# Computed values for crystals of two elements: band gaps

The table summarizes PBEsol0 results from PySCF for the band gaps of 18 crystals of two elements. The structures used here come from a prior relaxation with PBEsol. Unlike the other columns, the mean atomic mass comes from the formula alone rather than from the calculations.

| crystal | band gap (eV) | mean atomic mass (u) |
|---|---|---|
| SiC (zinc blende) | 2.942 | 20.0 |
| BaTe (rock salt) | 2.556 | 132.5 |
| CdTe (wurtzite) | 1.901 | 120.0 |
| LiBr (CsCl type) | 4.726 | 43.4 |
| AlN (P6_3/mmc) | 5.585 | 20.5 |
| LiBr (rock salt) | 6.851 | 43.4 |
| SiC (wurtzite) | 3.860 | 20.0 |
| Li3Bi (Fm-3m) | 1.364 | 57.4 |
| BaTe3 (P-42_1m) | 1.822 | 130.0 |
| SiGe (Cm) | 1.611 | 50.4 |
| In2Te5 (I4/m) | 1.841 | 123.9 |
| GaAs (zinc blende) | 1.735 | 72.3 |
| PbTe (P6_3/mmc) | 1.906 | 167.4 |
| SiC2 (P-3m1) | 1.536 | 17.4 |
| AgCl (rock salt) | 2.322 | 71.7 |
| Si5Ge (P3m1) | 1.756 | 35.5 |
| SrTe (rock salt) | 3.089 | 107.6 |
| Si3Ge (P3m1) | 1.511 | 39.2 |

No obvious connection between the band gap and the mean atomic mass emerges from these values. Splitting the table helps here: the 3 crystals that contain lithium average 4.314 eV in band gap, the remaining ones 2.398 eV. At one end of the range sits LiBr (rock salt), with a band gap of 6.851 eV. At the other end is Li3Bi, with 1.364 eV.